## Volume per atom and density of crystals of two elements

For 13 crystals of two elements, volume per atom and density were calculated with SCAN, using GPAW. The table gives the results. Unlike the other columns, the mean atomic mass needs no calculation. The formula fixes it.

| crystal | structure | mean atomic mass (u) | volume per atom (Å³) | density (g/cm³) |
|---|---|---|---|---|
| SiC | P6_3mc | 20.0 | 10.4 | 3.2 |
| CuO | NiAs type | 39.8 | 9.3 | 7.1 |
| WCl6 | R-3 | 56.6 | 25.9 | 3.6 |
| ZnO | wurtzite | 40.7 | 11.7 | 5.8 |
| NbW | rock salt | 138.4 | 18.7 | 12.3 |
| ZnS | wurtzite | 48.7 | 19.4 | 4.2 |
| BN | wurtzite | 12.4 | 5.8 | 3.5 |
| SnSe2 | CdI2 type | 92.2 | 27.4 | 5.6 |
| AlO | CsCl type | 21.5 | 10.3 | 3.5 |
| TaRu | CsCl type | 141.0 | 15.5 | 15.1 |
| CdSe | wurtzite | 95.7 | 28.6 | 5.6 |
| GaN | wurtzite | 41.9 | 11.7 | 6.0 |
| FeSi2 | P4/mmm | 37.3 | 12.2 | 5.1 |

Of all entries, CdSe shows the largest volume per atom (28.6 Å³) and BN the smallest (5.8 Å³). As a rule, where the mean atomic mass is higher, the volume per atom is larger too. The tendency does not always hold. For TaRu, the mean atomic mass is higher than for WCl6 (141.0 u against 56.6 u), and still its volume per atom is smaller (15.5 Å³ against 25.9 Å³). Split the table into the 3 crystals that contain oxygen and the rest. The mean volume per atom is 10.4 Å³ in the first group and 17.6 Å³ in the second.